# Calculated formation energy and density of crystals that contain sodium

For 9 crystals that contain sodium, the table gives the formation energy and density as we calculate them with SevenNet-0, using SevenNet.

```json
[
  {"crystal": "Na2MnZnP2 (P-4m2)", "formation energy (eV/atom)": -0.386, "density (g/cm³)": 3.391},
  {"crystal": "Na2ScTe2F (Cmmm)", "formation energy (eV/atom)": -1.552, "density (g/cm³)": 3.859},
  {"crystal": "NaLaTi4Pb2O12 (P-42m)", "formation energy (eV/atom)": -2.698, "density (g/cm³)": 6.545},
  {"crystal": "KNaAg2Se2 (Cm)", "formation energy (eV/atom)": -0.648, "density (g/cm³)": 4.308},
  {"crystal": "Na3CeF6 (Fm-3m)", "formation energy (eV/atom)": -3.032, "density (g/cm³)": 2.979},
  {"crystal": "Na2Li2SeO (R3m)", "formation energy (eV/atom)": -1.152, "density (g/cm³)": 2.490},
  {"crystal": "Na2MnZnAs2 (P-4m2)", "formation energy (eV/atom)": -0.362, "density (g/cm³)": 4.195},
  {"crystal": "NaNbO3 (P4/mbm)", "formation energy (eV/atom)": -2.437, "density (g/cm³)": 4.367},
  {"crystal": "NaMnCl3 (R-3)", "formation energy (eV/atom)": -1.458, "density (g/cm³)": 2.552}
]
```

For these crystals, the formation energy tells us little about the density: the two show no clear relation. Na3CeF6 gives the lowest formation energy we find in this table, -3.032 eV/atom, while Na2MnZnAs2 gives the highest formation energy, -0.362 eV/atom.